## Crystals of space group Cmmm that contain oxygen and their band gap on the k-point mesh and net spin moment per atom

The table below holds 9 crystals of space group Cmmm that contain oxygen. Its columns give the band gap on the k-point mesh and net spin moment per atom. The values come from calculations with PBE+U in VASP 6.6.1. Zero stands for any gap under 0.1 eV. The column for mean atomic mass comes from the chemical formula alone.

| crystal | gap on the k-point mesh (eV) | mean atomic mass (u) | net moment per atom (μB) |
|---|---|---|---|
| Ba2La2V4O11 | 0.83 | 49.1 | 0.000 |
| Sr4VMnO8 | 1.01 | 41.7 | 0.000 |
| Sr4NbCoO8 | 1.74 | 45.0 | 0.000 |
| Ca4VFeO8 | 1.28 | 28.2 | 0.000 |
| Rb2CrW5O18 | 0.17 | 55.0 | 0.077 |
| La4TlCoO8 | 0.00 | 67.6 | 0.162 |
| Cs2VW5O18 | 0.61 | 58.6 | 0.038 |
| Ba2Y2Mn4O11 | 0.14 | 44.6 | 0.842 |
| Ba2Y2Ni4O11 | 0.00 | 45.4 | 0.211 |

Split the table into two groups. The 3 crystals that contain barium average 0.351 μB in net spin moment per atom. The rest average 0.046 μB. Look at the net spin moment per atom and the band gap on the k-point mesh side by side. Where the net spin moment per atom is larger, the band gap on the k-point mesh is mostly smaller. Compare Ba2Y2Mn4O11 with La4TlCoO8. The net spin moment per atom of Ba2Y2Mn4O11 is larger, 0.842 μB against 0.162 μB. But the band gap on the k-point mesh of Ba2Y2Mn4O11 is larger, 0.14 eV against 0.00 eV.